### Values of formation energy, volume per atom and density for crystals of space group Pn-3m

For each of 8 crystals of space group Pn-3m, the table gives the formation energy, volume per atom and density as calculated with SevenNet-l3i5 in SevenNet.

| crystal | formation energy (eV/atom) | volume per atom (Å³) | density (g/cm³) |
|---|---|---|---|
| Cd3Bi2 | 0.0914 | 35.49 | 7.1 |
| Cd3Sb2 | 0.0297 | 32.79 | 5.9 |
| Cd3As2 | 0.0411 | 27.19 | 5.9 |
| Cd3P2 | 0.1208 | 24.64 | 5.4 |
| Ag2O | -0.0942 | 18.93 | 6.8 |
| Zn3P2 | -0.0222 | 18.65 | 4.6 |
| Y2O3 | -3.0703 | 15.42 | 4.9 |
| Cu2O | -0.4247 | 13.07 | 6.1 |

A larger volume per atom mostly goes with a higher formation energy in these crystals. The trend does not hold for Cd3Sb2 relative to Cd3P2: volume per atom 32.79 Å³ against 24.64 Å³, formation energy 0.0297 eV/atom against 0.1208 eV/atom. The crystal with the larger volume per atom thus has the lower formation energy. Of the crystals listed, Cd3P2 has the highest formation energy (0.1208 eV/atom) and Y2O3 the lowest (-3.0703 eV/atom).